Using SIESTA 5.4.2 with LDA, the density, mean nearest-neighbour distance and formation energy were calculated for 8 crystals of space group C2/m, and the table below gives the values. Unlike the other columns, the mean atomic mass is not calculated but follows directly from the formula.

```
crystal     density (g/cm³)  mean nearest-neighbour distance (Å)  mean atomic mass (u)  formation energy (eV/atom)
Ti5Nb2N7                6.5                                2.089                    37                     -2.1962
Sn2Pb3S5                6.9                                2.879                   102                     -0.6693
PdPtS2                  9.2                                2.291                    91                     -0.4078
TaTe2                   9.6                                2.725                   145                     -0.3198
ZrTiN2                  6.6                                2.136                    42                     -2.3512
YCI                     5.5                                2.235                    76                     -1.1407
Ni3Pt2                 15.6                                2.511                   113                     -0.0445
TiSn3Se4S4              5.0                                2.542                    71                     -0.6217
```

A tendency can be seen for the mean atomic mass to be higher in crystals whose mean nearest-neighbour distance is larger. Compared with PdPtS2, TiSn3Se4S4 has the larger mean nearest-neighbour distance (2.542 Å against 2.291 Å). Even so, its mean atomic mass is lower: 71 u against 91 u. The mean nearest-neighbour distance spans from 2.089 Å for Ti5Nb2N7 up to 2.879 Å for Sn2Pb3S5. As a rule, volumes calculated with LDA are slightly too small, which leads to densities that are slightly too high.